I ran PBE calculations in Quantum ESPRESSO for 9 films that contain mercury, and the table gives the resulting band gap, surface energy and mean nearest-neighbour distance.

| crystal | crystal structure | film | band gap (eV) | surface energy (J/m²) | mean nearest-neighbour distance (Å) |
|---|---|---|---|---|---|
| SrHg(110) | CsCl type | 11.4 Å | 0.00 | 0.50 | 3.391 |
| NaHg2(10-10) | P6/mmm | 9.0 Å | 0.00 | 0.35 | 3.171 |
| ZnCd2Hg2Te5(11-20) | R3m | 9.3 Å | 1.01 | 0.14 | 2.764 |
| HgSe(110) | zinc blende | 4.4 Å | 1.09 | 0.09 | 2.616 |
| CdHgS2(100) | Pmn2_1 | 6.3 Å | 1.58 | 0.24 | 2.495 |
| HgS(10-10) | P6_3mc | 7.4 Å | 0.49 | 0.17 | 2.484 |
| Zn2Hg2SeS3(11-20) | P3m1 | 4.1 Å | 1.81 | 0.14 | 2.361 |
| Zn2CdHgS4(11-20) | P3m1 | 4.0 Å | 2.15 | 0.19 | 2.346 |
| AlInHgO4(11-20) | R3m | 5.0 Å | 1.70 | 0.49 | 1.877 |

- Averaged over the 3 crystals that contain zinc, the band gap was 1.66 eV. For the others the mean was 0.81 eV.
- The band gap and the mean nearest-neighbour distance tended to move in opposite directions: where the band gap was larger, the mean nearest-neighbour distance was mostly smaller.
- This did not hold for HgSe(110) compared with HgS(10-10). With a larger band gap of 1.09 eV against 0.49 eV, HgSe(110) still had a larger mean nearest-neighbour distance, 2.616 Å against 2.484 Å.